Density, formation energy and volume per atom in a set of crystals of four elements

What follows is a table of density, formation energy and volume per atom for 12 crystals of four elements, computed with LDA in VASP. Keep in mind that the mean atomic mass is simply worked out from the formula.

| crystal | mean atomic mass (u) | density (g/cm³) | formation energy (eV/atom) | volume per atom (Å³) |
|---|---|---|---|---|
| La2ScFeO6 (P4/mmm) | 47 | 6.74 | -3.26 | 11.69 |
| BaCaSn2O6 (Fm-3m) | 51 | 6.40 | -2.52 | 13.25 |
| ScGaIn2O6 (R3) | 44 | 6.42 | -2.47 | 11.38 |
| Mg2Zn3CdO6 (Cm) | 38 | 5.18 | -2.05 | 12.10 |
| TaMoSeS3 (P3m1) | 75 | 6.83 | -1.02 | 18.32 |
| BaSrPt2As2 (P-3m1) | 127 | 8.91 | -1.00 | 23.75 |
| Al4Ni2AgRh (P4/mmm) | 55 | 7.05 | -0.59 | 12.84 |
| TaCoIrRu (Pmmm) | 133 | 16.54 | -0.41 | 13.38 |
| W3MoTe5Se3 (Pm) | 127 | 9.16 | -0.30 | 23.00 |
| CsGaCuAs2 (P-4m2) | 83 | 5.26 | -0.19 | 26.24 |
| AlIn2Bi2P (I-4m2) | 118 | 6.34 | 0.03 | 30.78 |
| TaGaCd2As4 (Pmm2) | 97 | 6.45 | 0.04 | 24.93 |

Of all entries, AlIn2Bi2P shows the largest volume per atom, 30.78 Å³, and ScGaIn2O6 the smallest, 11.38 Å³. There is a tendency for volume per atom and formation energy to rise together: where the volume per atom is larger, the formation energy is usually higher too.

BaCaSn2O6 goes against this: its volume per atom is larger than that of Mg2Zn3CdO6 (13.25 Å³ against 12.10 Å³), yet its formation energy is lower, -2.52 eV/atom against -2.05 eV/atom. Another case that goes against the trend is TaMoSeS3 versus Al4Ni2AgRh. TaMoSeS3 has the larger volume per atom (18.32 Å³ against 12.84 Å³), yet its formation energy of -1.02 eV/atom is lower than the -0.59 eV/atom of Al4Ni2AgRh. Between BaCaSn2O6 and TaCoIrRu there is little difference in volume per atom (13.25 Å³ vs. 13.38 Å³), but a clear one in formation energy (-2.52 eV/atom vs. -0.41 eV/atom). Averaged over the 4 crystals that contain oxygen, the volume per atom is 12.11 Å³, compared with 21.66 Å³ for the rest.